Results for crystals with the rock-salt structure: densities of states near the Fermi level

For 7 crystals with the rock-salt structure, the densities of states near the Fermi level were calculated with PW91, using Elk, and the results are collected in the table. The geometries come from a prior relaxation with PBE, a method other than the one used for the properties. The column of mean atomic mass comes from the formula, not from the calculations.

| crystal | DOS within 0.2 eV of the Fermi level (states/eV per atom) | mean atomic mass (u) |
|---|---|---|
| NiSi | 0.59 | 43 |
| ZrAs | 0.52 | 83 |
| LaSe | 0.65 | 109 |
| LaTe | 0.74 | 133 |
| TaAs | 0.83 | 128 |
| LaS | 0.59 | 85 |
| ZrN | 0.34 | 53 |

Crystals with a higher mean atomic mass tend to have a higher density of states near the Fermi level as well. The tendency does not hold for ZrAs compared with NiSi. With 83 u its mean atomic mass is higher than the 43 u of NiSi, while its density of states near the Fermi level of 0.52 states/eV per atom is lower than 0.59 states/eV per atom. The series LaS 0.59 states/eV per atom, LaSe 0.65 states/eV per atom, LaTe 0.74 states/eV per atom replaces one element by the next one down its group at each step, and the density of states near the Fermi level increases every time. No crystal here exceeds TaAs in density of states near the Fermi level, which reaches 0.83 states/eV per atom, and none falls below ZrN, which comes to 0.34 states/eV per atom.